The table below lists the ionisation energy, electron affinity, surface energy and minimum direct gap of 10 films that contain oxygen. All values were calculated with PBEsol in GPAW.

| crystal | crystal structure | film | ionisation energy (eV) | electron affinity (eV) | surface energy (J/m²) | minimum direct gap (eV) |
|---|---|---|---|---|---|---|
| BaSrO2(110) | P4/mmm | 10.7 Å | 3.09 | 1.03 | 0.4 | 2.1 |
| SrO(001) | rock salt | 12.8 Å | 3.66 | 1.07 | 0.6 | 2.6 |
| TaNbO5(010) | P2_1/m | 3.8 Å | 6.77 | 4.05 | 0.6 | 2.8 |
| GeO2(0001) | P3_221 | 15.2 Å | 8.36 | 4.89 | 0.6 | 3.5 |
| ZnCdO2(11-20) | P3m1 | 6.8 Å | 5.89 | 4.99 | 0.8 | 0.9 |
| TiO2(001) | Pnma | 13.5 Å | 6.65 | 3.99 | 0.8 | 2.8 |
| In2O3(001) | C2/c | 10.6 Å | 6.34 | 4.96 | 0.9 | 1.4 |
| ZrHfO4(010) | P2_1/m | 3.4 Å | 7.24 | 2.98 | 1.1 | 4.3 |
| ZrO2(100) | P2_1/c | 5.1 Å | 7.37 | 4.02 | 1.5 | 3.4 |
| SiO2(100) | P2_1 | 13.1 Å | 6.48 | 4.79 | 1.8 | 1.7 |

- Looking at the minimum direct gap column, the largest value is 4.3 eV for ZrHfO4(010) and the smallest is 0.9 eV for ZnCdO2(11-20).
- The ionisation energy and the minimum direct gap tend to go together in this table: a higher ionisation energy usually comes with a larger minimum direct gap.
- Compare ZnCdO2(11-20) with BaSrO2(110). Although ZnCdO2(11-20) has the higher ionisation energy (5.89 eV versus 3.09 eV), its minimum direct gap of 0.9 eV is smaller than the 2.1 eV of BaSrO2(110).